# Density, density of states near the Fermi level and mean nearest-neighbour distance computed for crystals of space group R-3m

Calculated density, density of states near the Fermi level and mean nearest-neighbour distance of 14 crystals of space group R-3m (PBE, CP2K). Mean atomic masses follow from the formulas, not from the calculations.

\begin{tabular}{lrrrr}
\hline
crystal & mean atomic mass (u) & density (g/cm³) & DOS within 0.2 eV of the Fermi level (states/eV per atom) & mean nearest-neighbour distance (Å) \\
\hline
ScHfH4 & 37.91 & 7.2 & 0.220 & 2.02 \\
Ti4C3N & 30.19 & 5.0 & 0.209 & 2.14 \\
ZrNb4C2N3 & 52.89 & 7.7 & 0.424 & 2.23 \\
ZrWC2 & 74.77 & 10.7 & 0.289 & 2.23 \\
Hf2Ta2NbC5 & 87.18 & 12.5 & 0.258 & 2.25 \\
Hf5CO4 & 96.85 & 13.5 & 0.371 & 2.25 \\
MgSiP2 & 28.58 & 2.8 & 0.380 & 2.51 \\
Al4Ni2RhRu & 53.66 & 6.9 & 0.549 & 2.55 \\
TaAgAs2 & 109.67 & 9.5 & 0.366 & 2.72 \\
Li4GaIn2As & 50.26 & 4.6 & 0.308 & 2.76 \\
Al4Cd & 44.07 & 4.1 & 0.426 & 2.86 \\
In2PCl & 74.02 & 4.7 & 0.377 & 2.88 \\
NbAl & 59.94 & 5.7 & 0.724 & 2.90 \\
AlIn & 70.90 & 5.3 & 0.454 & 3.09 \\
\hline
\end{tabular}

The density of states near the Fermi level ranges from 0.209 states/eV per atom for Ti4C3N to 0.724 states/eV per atom for NbAl. Crystals with a larger mean nearest-neighbour distance mostly have a higher density of states near the Fermi level. The trend does not hold for Li4GaIn2As and ZrNb4C2N3. Li4GaIn2As has the larger mean nearest-neighbour distance, 2.76 Å against 2.23 Å, but its density of states near the Fermi level is lower, 0.308 states/eV per atom against 0.424 states/eV per atom. The tendency fails for In2PCl and Al4Ni2RhRu too: although the mean nearest-neighbour distance of In2PCl (2.88 Å) is larger than that of Al4Ni2RhRu (2.55 Å), its density of states near the Fermi level (0.377 states/eV per atom) is lower than that of Al4Ni2RhRu (0.549 states/eV per atom). For the 4 crystals that contain aluminium, the density of states near the Fermi level averages 0.538 states/eV per atom. The remaining crystals average 0.320 states/eV per atom. With mean nearest-neighbour distance values of 2.86 Å and 2.90 Å, Al4Cd and NbAl are close, yet their density of states near the Fermi level differs clearly: 0.426 states/eV per atom against 0.724 states/eV per atom.